The following table gives the minimum direct gap and effective electron mass of 6 single layers. The values are results of optB88-vdW calculations carried out in CP2K 2026.2. Geometries were taken from a prior relaxation with r2SCAN+D3(BJ).

| crystal | minimum direct gap (eV) | electron mass (mₑ) |
|---|---|---|
| HfS2 | 2.16 | 0.4 |
| Sb2S2O | 1.96 | 0.6 |
| InSe | 1.63 | 0.2 |
| W2Se3S | 1.63 | 0.4 |
| ZrHfSn2S8 | 1.60 | 0.7 |
| ZrHf2Te2S4 | 1.16 | 0.4 |

As far as this table goes, the effective electron mass does not follow the minimum direct gap in any clear way. Of the crystals in the table, HfS2 has the largest minimum direct gap, at 2.16 eV, and ZrHf2Te2S4 the smallest, at 1.16 eV.